**Computed lattice parameter a and density for crystals of space group R-3**

In SIESTA, with PBE+D3, the lattice parameter a and density were calculated for 7 crystals of space group R-3, and the table reports the results.

| crystal | a (Å) | density (g/cm³) |
|---|---|---|
| BiI3 | 7.529 | 5.86 |
| AsI3 | 7.118 | 5.19 |
| SbI3 | 7.409 | 5.18 |
| AlGaO3 | 4.932 | 5.13 |
| PI3 | 6.964 | 4.95 |
| CdSnF6 | 5.207 | 4.83 |
| CaCdC2O6 | 5.010 | 3.74 |

The largest lattice parameter a in the table belongs to BiI3 (7.529 Å), the smallest to AlGaO3 (4.932 Å). The lattice parameter a and the density tend to rise together: crystals with a larger lattice parameter a mostly show a higher density. An exception is CdSnF6 against AlGaO3: CdSnF6 has the larger lattice parameter a of the two (5.207 Å against 4.932 Å), yet its density of 4.83 g/cm³ is lower than that of AlGaO3 (5.13 g/cm³). Down one group of the periodic table, the series PI3 6.964 Å, AsI3 7.118 Å, SbI3 7.409 Å, BiI3 7.529 Å shows a lattice parameter a that increases at each step. Although the lattice parameter a of AlGaO3 (4.932 Å) is close to that of CaCdC2O6 (5.010 Å), the densities are clearly apart, 5.13 g/cm³ and 3.74 g/cm³. The 4 crystals that contain iodine have a mean lattice parameter a of 7.255 Å, the others one of 5.050 Å.